### Table of band gap, mean nearest-neighbour distance and formation energy for crystals that contain magnesium

I calculated the band gap, mean nearest-neighbour distance and formation energy of 7 crystals that contain magnesium with PBE+D3(BJ) in Quantum ESPRESSO 7.5, and the table below lists the results.

| crystal | structure | band gap (eV) | mean nearest-neighbour distance (Å) | formation energy (eV/atom) |
|---|---|---|---|---|
| Mg2ZnCl6 | C2/m | 4.596 | 2.482 | −1.754 |
| MgSnO2 | P4/nmm | 1.514 | 2.062 | −1.857 |
| Mg3Sb2 | P-3m1 | 0.197 | 2.858 | −0.368 |
| Mg3Bi2 | P-3m1 | 0.000 | 2.945 | −0.214 |
| MgPbI2Br2 | Pmm2 | 2.256 | 2.793 | −1.129 |
| MgSiN2 | P-6m2 | 0.000 | 1.858 | 0.393 |
| Mg2AsI | R3m | 0.823 | 2.603 | −0.658 |

Crystals with a larger band gap mostly have a lower formation energy, though not in every case. Compare Mg2ZnCl6 and MgSnO2. The band gap of Mg2ZnCl6 is larger (4.596 eV against 1.514 eV), and still its formation energy is higher (−1.754 eV/atom against −1.857 eV/atom).